### Crystals of four elements, calculated effective hole mass and minimum direct gap

The effective hole mass and minimum direct gap shown here for 11 crystals of four elements are calculated values. FLEUR was used, with PBE as the method. All structures had been relaxed beforehand, with r2SCAN. The mean atomic mass is not a calculated result but follows from the formula.

| crystal | structure | hole mass (mₑ) | mean atomic mass (u) | minimum direct gap (eV) |
|---|---|---|---|---|
| InB2PN2 | P3m1 | 0.31 | 32.57 | 0.39 |
| HfSnSO2 | P4/mmm | 0.13 | 72.25 | 0.73 |
| YScIn2N4 | Cm | 0.57 | 52.44 | 1.25 |
| GaB2PN2 | P3m1 | 0.39 | 25.06 | 1.26 |
| MgPb2SeS2 | I4/mmm | 0.42 | 96.97 | 1.28 |
| AlB2PN2 | I-4m2 | 0.39 | 17.93 | 1.31 |
| HfTiPb2O6 | P4/mmm | 0.45 | 73.68 | 1.69 |
| ZrTiPb2O6 | P4/mmm | 0.45 | 64.95 | 1.69 |
| TiSnPb2O6 | P4/mmm | 0.48 | 67.70 | 1.86 |
| Y3BiSe2O4 | Amm2 | 0.62 | 69.76 | 2.10 |
| Sr2ZrPbO6 | Fm-3m | 1.09 | 56.97 | 2.75 |

In general, the minimum direct gap is larger where the effective hole mass is larger. This does not hold for every pair. YScIn2N4 has a larger effective hole mass than AlB2PN2 (0.57 mₑ against 0.39 mₑ), but a smaller minimum direct gap (1.25 eV against 1.31 eV). The largest effective hole mass in the table is found for Sr2ZrPbO6 (1.09 mₑ), the smallest for HfSnSO2 (0.13 mₑ).